The table lists degree of spin polarisation near the Fermi level, maximum atomic spin moment and density of states near the Fermi level for 10 crystals of four elements. All values were calculated with WC in GPAW 26.7.0. Before these calculations, each structure was relaxed with r2SCAN.

| crystal | structure | degree of spin polarisation (%) | max. spin moment of an atom (μB) | DOS within 0.2 eV of the Fermi level (states/eV per atom) |
|---|---|---|---|---|
| Ba2NbFeO6 | P4/mmm | 45 | 3.420 | 0.26 |
| Sr2TaRuO6 | P4/mmm | 26 | 0.730 | 0.29 |
| CaFeSbF | P4/nmm | 28 | 2.461 | 0.31 |
| La2AlFeO6 | P4/mmm | 38 | 3.299 | 0.33 |
| FeCu3Se2S2 | Cmm2 | 95 | 2.528 | 0.37 |
| SrLuFe2O5 | P4/mmm | 40 | 3.045 | 0.44 |
| Al4CoPtRh2 | P4/mmm | 18 | 0.530 | 0.47 |
| SrCaRu2O6 | P4/mmm | 4 | 1.199 | 0.50 |
| HfTiCr2N2 | Pm | 9 | 0.893 | 0.65 |
| Mg2Co3Pt3C2 | P-4m2 | 25 | 1.249 | 0.68 |

The degree of spin polarisation near the Fermi level and the maximum atomic spin moment tend to rise together. Crystals with a higher degree of spin polarisation near the Fermi level mostly have a larger maximum atomic spin moment. Sr2TaRuO6 and SrCaRu2O6 form an exception. Sr2TaRuO6 has a higher degree of spin polarisation near the Fermi level (26 % against 4 %). Its maximum atomic spin moment is smaller all the same (0.730 μB against 1.199 μB). The 5 crystals that contain iron have a mean maximum atomic spin moment of 2.951 μB. The others average 0.920 μB.